Exercise: comparing maximum zone-centre phonon frequency without LO shift and volume per atom across crystals of space group P6_3mc

We start from a table of 11 crystals of space group P6_3mc. For each one it gives the maximum zone-centre phonon frequency without LO shift and volume per atom, as calculated with Stillinger-Weber in LAMMPS 22 Jul 2025.

| crystal | max. phonon at Γ, no LO shift (cm⁻¹) | volume per atom (Å³) |
|---|---|---|
| Cd4HgS5 | 380.3 | 24.9 |
| Zn2HgS3 | 456.3 | 21.5 |
| Cd2SeS | 363.1 | 26.2 |
| ZnHgS2 | 449.5 | 22.3 |
| CdTe | 203.9 | 34.0 |
| ZnS | 474.0 | 19.7 |
| Hg2SeS | 338.3 | 26.6 |
| Zn2TeS | 419.1 | 24.3 |
| HgTe | 170.8 | 33.7 |
| Zn3HgTe4 | 273.0 | 29.6 |
| Zn2SeS | 445.6 | 21.4 |

The largest volume per atom in the table is that of CdTe, at 34.0 Å³. At the other end stands ZnS, with 19.7 Å³. On the whole, the volume per atom decreases as the maximum zone-centre phonon frequency without LO shift increases. Not every pair follows this. Although Zn2HgS3 has a higher maximum zone-centre phonon frequency without LO shift than Zn2SeS (456.3 cm⁻¹ against 445.6 cm⁻¹), its volume per atom is larger (21.5 Å³ against 21.4 Å³). Averaged over the 8 crystals that contain sulfur, the volume per atom is 23.4 Å³, against 32.4 Å³ for the remaining crystals. The volume per atom increases steadily down the group: Zn2SeS 21.4 Å³, Cd2SeS 26.2 Å³, Hg2SeS 26.6 Å³.